For 6 crystals with the rock-salt structure, band gaps were computed with VASP at the r2SCAN50 level and are collected below. Mean atomic masses follow directly from the chemical formulae and were not computed.

| crystal | mean atomic mass (u) | band gap (eV) |
|---|---|---|
| NaCl | 29 | 9.60 |
| KBr | 60 | 8.27 |
| CaS | 36 | 6.04 |
| CaSe | 60 | 5.54 |
| PbTe | 167 | 2.88 |
| PbS | 120 | 2.77 |

The largest band gap in the table belongs to NaCl (9.60 eV), the smallest to PbS (2.77 eV). A higher mean atomic mass mostly goes with a smaller band gap, though not in every case. For KBr and CaS, the trend is reversed: 60 u against 36 u in mean atomic mass, but 8.27 eV against 6.04 eV in band gap, so the band gap of KBr is larger.